## Calculated outward shift of the neighbours, maximum shift of a host atom and maximum atomic spin moment for bismuth vacancies

The table lists the outward shift of the neighbours, maximum shift of a host atom and maximum atomic spin moment of 11 bismuth vacancies, calculated with PBEsol in VASP 6.6.1.

| crystal | crystal structure | defect | mean outward shift of neighbours (Å) | max. shift of a host atom (Å) | max. spin moment of an atom (μB) |
|---|---|---|---|---|---|
| NaBiF6 | Fm-3m | Bi vacancy, cell of 31 atoms | -0.407 | 0.41 | 0.8 |
| Li2NbBiO6 | R3 | Bi vacancy, cell of 39 atoms | 0.277 | 0.56 | 0.7 |
| InBiBr6 | – | Bi vacancy, sheet, cell of 31 atoms | -0.329 | 0.42 | 0.4 |
| NiSnBi2O6 | R3 | Bi vacancy (site 1 of 2), cell of 29 atoms | 0.324 | 0.69 | 0.9 |
| AlFeBi2O6 | R3 | Bi vacancy (site 2 of 2), cell of 39 atoms | 0.152 | 0.29 | 3.7 |
| CoSnBi2O6 | R3 | Bi vacancy (site 2 of 2), cell of 29 atoms | 0.246 | 0.75 | 2.8 |
| Na3BiO4 | P2/c | Bi vacancy, cell of 31 atoms | 0.258 | 0.32 | 0.8 |
| BiFeO3 | R3c | Bi vacancy, cell of 29 atoms | 0.255 | 0.31 | 3.6 |
| CdBiClO2 | – | Bi vacancy, sheet, cell of 19 atoms | 0.355 | 2.20 | 0.2 |
| Al4Bi2O9 | Pbam | Bi vacancy, cell of 29 atoms | 0.222 | 0.54 | 0.4 |
| AlNi6Bi | P4/mmm | Bi vacancy, cell of 31 atoms | -0.111 | 0.19 | 0.3 |

At the top of the range of maximum atomic spin moment is the Bi vacancy in AlFeBi2O6 with 3.7 μB. At the bottom is the Bi vacancy in CdBiClO2 with 0.2 μB. No clear connection between maximum atomic spin moment and maximum shift of a host atom appears among the crystals listed.